# Computed band gaps of crystals that contain gallium

Calculated with r2SCANh in VASP 6.6.1, the band gaps of 14 crystals that contain gallium are collected in the table below. All calculations start from structures relaxed with PBEsol. The column for mean atomic mass is derived from the formula alone.

| crystal | band gap (eV) | mean atomic mass (u) |
|---|---|---|
| ScAl2GaO6 (Cm) | 5.4 | 26 |
| Al2GaN3 (P3m1) | 4.3 | 28 |
| ScAl2GaN4 (P-42m) | 4.3 | 28 |
| Sc2Al2GaInN6 (Cm) | 3.4 | 34 |
| AlGa2N3 (P6_3mc) | 3.7 | 35 |
| ScAlGaInO6 (Cm) | 4.0 | 35 |
| ScAlGaInN4 (Pm) | 2.9 | 39 |
| Ga3AlAs4 (Cm) | 1.6 | 67 |
| GaInAsP (P3m1) | 0.8 | 73 |
| AlGa2SbAs2 (Imm2) | 1.3 | 73 |
| Sc2GaInSe6 (R3) | 1.2 | 75 |
| Ga3SbAs2 (P3m1) | 0.5 | 80 |
| GaIn4Sb3P2 (Imm2) | 0.6 | 96 |
| Ga3InSb4 (P-43m) | 0.7 | 101 |

Crystals with a higher mean atomic mass mostly have a smaller band gap. Against the tendency, Ga3InSb4 has a higher mean atomic mass than Ga3SbAs2 (101 u against 80 u) and still a band gap that is larger, 0.7 eV against 0.5 eV. Of all entries, ScAl2GaO6 has the largest band gap, at 5.4 eV, and Ga3SbAs2 the smallest, at 0.5 eV.